Maximum atomic spin moment, density of states near the Fermi level and maximum atomic orbital moment of crystals that contain platinum

The table lists maximum atomic spin moment, density of states near the Fermi level and maximum atomic orbital moment for 6 crystals that contain platinum. All values are calculated with PBEsol+SOC in VASP 6.6.1. Structures were relaxed beforehand with r2SCAN.

```
crystal    structure  max. spin moment of an atom (μB)  DOS within 0.2 eV of the Fermi level (states/eV per atom)  max. orbital moment of an atom (μB)
CoPtH6           R-3                             0.841                                                      0.164                                0.025
Fe2PtSn        F-43m                             2.878                                                      0.608                                0.058
Fe2NiPt5      I4/mmm                             3.144                                                      1.056                                0.076
MnCo5Pt2      I4/mmm                             3.094                                                      1.239                                0.086
CoPt3     Cu3Au type                             1.902                                                      1.441                                0.066
VPt        CsCl type                             1.554                                                      1.697                                0.078
```

Of all entries, MnCo5Pt2 has the largest maximum atomic orbital moment and CoPtH6 the smallest maximum atomic orbital moment, with 0.086 μB and 0.025 μB. Where density of states near the Fermi level is higher, maximum atomic orbital moment is mostly larger as well. For CoPt3 the density of states near the Fermi level is higher than for Fe2NiPt5 (1.441 states/eV per atom, 1.056 states/eV per atom), but the maximum atomic orbital moment is smaller (0.066 μB, 0.076 μB).